**Computed Young's modulus, density of states near the Fermi level and elastic constant C13 in a set of crystals that contain lanthanum**

Calculations with PBEsol in VASP 6.6.1 gave the Young's modulus, density of states near the Fermi level and elastic constant C13 of 6 crystals that contain lanthanum, which are collected in the table.

```
crystal            Young's modulus (GPa)  DOS within 0.2 eV of the Fermi level (states/eV per atom)  C13 (GPa)
LaZrN2 (R-3m)                        305                                                      0.264     133.51
LaPd5 (P6/mmm)                       145                                                      0.829     107.82
LaB2C2 (P4/mbm)                      296                                                      0.194      57.99
LaRuC (P4/nmm)                        89                                                      0.937      36.46
LaYSi (I4/mmm)                        56                                                      1.292      35.96
LaMg2Al3 (P6/mmm)                     99                                                      0.462      30.11
```

The data indicate that a lower density of states near the Fermi level is usually found alongside a higher Young's modulus. An exception is found in LaZrN2 and LaB2C2: the Young's modulus of LaZrN2 is higher (305 GPa against 296 GPa), but its density of states near the Fermi level of 0.264 states/eV per atom is higher than the 0.194 states/eV per atom of LaB2C2. Of all entries, LaYSi has the highest density of states near the Fermi level (1.292 states/eV per atom) and LaB2C2 the lowest (0.194 states/eV per atom).